Calculated values of the surface energy and electron affinity are reported here for 17 films with (11-20) faces. All calculations were carried out in VASP at the PBEsol level.

```
crystal             crystal structure    film  surface energy (J/m²)  electron affinity (eV)
In5As2P3(11-20)                   R3m   6.3 Å                   0.65                    4.62
Pb5Te3Se2(11-20)                 R-3m   4.5 Å                   0.26                    3.54
KLiNb2Se4(11-20)                P-3m1   7.0 Å                   1.10                    3.27
SrMg2CO(11-20)                   P3m1   3.7 Å                   0.90                    2.97
CaZrNi2Sb2(11-20)                 R3m   8.7 Å                   1.41                    3.64
TiSiC2(11-20)                    P3m1   6.5 Å                   2.09                    3.48
LiAgF2(11-20)                P6_3/mmc   7.3 Å                   0.56                    4.46
Al4SbP3(11-20)                    R3m   9.9 Å                   0.74                    4.71
NaBiS2(11-20)                    R-3m   6.0 Å                   0.70                    4.01
Al3In2SbAs4(11-20)                R3m   8.4 Å                   0.60                    4.12
GeSnPbC(11-20)                    R3m   8.1 Å                   0.68                    3.96
Zn2CdHgS4(11-20)                 P3m1   7.9 Å                   0.30                    4.18
Li2NbBiO6(11-20)                  R-3  10.4 Å                   1.02                    6.20
BaTlSiH(11-20)                   P3m1  11.3 Å                   0.71                    3.43
Ga4InAs5(11-20)                   R3m   6.1 Å                   0.66                    4.79
AlInAsP(11-20)                   P3m1   8.1 Å                   0.56                    3.91
AlCuTe2(11-20)                   P3m1   4.2 Å                   0.29                    3.47
```

No clear relation between the surface energy and the electron affinity is seen in this table. The electron affinity ranges from 2.97 eV for SrMg2CO(11-20) to 6.20 eV for Li2NbBiO6(11-20).